This entry collects outward shift of the neighbours and maximum shift of a host atom of 17 antimony vacancies, each obtained with LDA in VASP 6.6.1.

| crystal | crystal structure | defect | mean outward shift of neighbours (Å) | max. shift of a host atom (Å) |
|---|---|---|---|---|
| Ga6Sb5P | Cm | Sb vacancy (site 3 of 5), cell of 23 atoms | -0.35 | 0.75 |
| SnBiSbS4 | – | Sb vacancy, sheet, cell of 27 atoms | 0.13 | 0.31 |
| BiSbTe3 | – | Sb vacancy, sheet, cell of 19 atoms | -0.47 | 2.44 |
| Al2Ga2SbP3 | R3m | Sb vacancy, cell of 31 atoms | -0.30 | 0.50 |
| Ga6Sb5As | P3m1 | Sb vacancy (site 3 of 5), cell of 35 atoms | -0.63 | 0.98 |
| Li2TaSbO6 | R3 | Sb vacancy, cell of 39 atoms | 0.22 | 0.60 |
| Al3Ga2Sb5 | R3m | Sb vacancy (site 2 of 5), cell of 29 atoms | -0.43 | 0.76 |
| BaCa2Sb2 | P-3m1 | Sb vacancy, cell of 29 atoms | 0.02 | 0.13 |
| KMgSb | P4/nmm | Sb vacancy, cell of 23 atoms | -0.10 | 0.10 |
| TiMnPd2Sb2 | R3m | Sb vacancy (site 2 of 2), cell of 23 atoms | -0.02 | 0.07 |
| AlGaSbAs | Pm | Sb vacancy (site 2 of 2), cell of 31 atoms | -0.30 | 0.94 |
| SbAsTe2S | – | Sb vacancy, sheet, cell of 34 atoms | 0.46 | 0.53 |
| AlIn5Sb6 | Pm | Sb vacancy (site 3 of 6), cell of 23 atoms | -0.29 | 0.98 |
| Al5GaSb4As2 | C2 | Sb vacancy (next to 3 Al and 1 Ga), cell of 35 atoms | -0.24 | 0.74 |
| Al3Ga3Sb5P | P3m1 | Sb vacancy (site 1 of 5), cell of 35 atoms | -0.57 | 0.99 |
| Sb4Te3S3 | C2/m | Sb vacancy (site 2 of 2), cell of 29 atoms | 0.01 | 0.26 |
| GaAlSb2 | P3m1 | Sb vacancy (site 1 of 6), cell of 35 atoms | -0.56 | 0.95 |

A larger outward shift of the neighbours generally goes with a smaller maximum shift of a host atom across these crystals. The tendency does not hold for the Sb vacancy in Li2TaSbO6 and the Sb vacancy in KMgSb. With a larger outward shift of the neighbours (0.22 Å against -0.10 Å), the Sb vacancy in Li2TaSbO6 still has a larger maximum shift of a host atom (0.60 Å against 0.10 Å). Among these crystals, the largest maximum shift of a host atom belongs to the Sb vacancy in BiSbTe3 and the smallest maximum shift of a host atom to the Sb vacancy in TiMnPd2Sb2.